The table lists 7 films with (100) faces with their surface energy and mean nearest-neighbour distance. All values come from CHGNet 0.3.0 calculations run in the chgnet package.

| crystal | crystal structure | film | surface energy (J/m²) | mean nearest-neighbour distance (Å) |
|---|---|---|---|---|
| NbCrN(100) | P4/nmm | 7.5 Å | 1.594 | 2.05 |
| HfO2(100) | P4_2/nmc | 3.6 Å | 0.734 | 1.99 |
| GaIn4As5(100) | Imm2 | 6.5 Å | 0.177 | 2.57 |
| SiO2(100) | P4_12_12 | 5.0 Å | 0.545 | 1.64 |
| TiVO4(100) | I-4m2 | 7.5 Å | 0.376 | 1.86 |
| NiPtSi2(100) | Pmn2_1 | 7.0 Å | 0.915 | 2.33 |
| Ti4O5(100) | I4/m | 9.9 Å | 0.522 | 2.00 |

GaIn4As5(100) has the largest mean nearest-neighbour distance here, 2.57 Å. SiO2(100) has the smallest, 1.64 Å. Sorting by surface energy does not sort the mean nearest-neighbour distance. The two look unrelated in this set of crystals.